This section reports the work function and net spin moment per atom of 13 films that contain iron. The values were computed at the WC level using SIESTA. Before these calculations, all structures were relaxed with PBEsol.

| crystal | crystal structure | film | work function (eV) | net moment per atom (μB) |
|---|---|---|---|---|
| Fe2NiPt(110) | Pmmm | 4.2 Å | 4.967 | 1.72 |
| Fe3Pt(111) | Cu3Au type | 8.5 Å | 4.752 | 2.18 |
| AlFeCo2(110) | Heusler | 8.0 Å | 4.646 | 1.21 |
| Fe3NiP2(100) | Pmn2_1 | 5.3 Å | 4.544 | 0.89 |
| FeNi2(110) | I4/mmm | 7.0 Å | 4.503 | 1.36 |
| Ta2Fe7(001) | – | 13 Å, Ta at the surface | 4.438 | 1.71 |
| FeCo2Ni(100) | I-4m2 | 5.2 Å | 4.398 | 1.72 |
| Fe3Sn(0001) | P6_3/mmc | 4.3 Å | 4.387 | 1.87 |
| Fe2MoB4(001) | Immm | 18.8 Å | 4.302 | 0.29 |
| Fe5CoNi4(110) | P2/m | 8.5 Å | 4.173 | 1.79 |
| FeBi2(101) | I4/mcm | 10.9 Å | 3.932 | 0.81 |
| MnFeNi(100) | I4mm | 3.6 Å | 3.867 | 2.29 |
| Mn2Fe2Co(100) | C2/m | 11.5 Å | 3.734 | 2.07 |

The work function ranges from 3.734 eV for Mn2Fe2Co(100) to 4.967 eV for Fe2NiPt(110). No clear trend connects the work function with the net spin moment per atom here.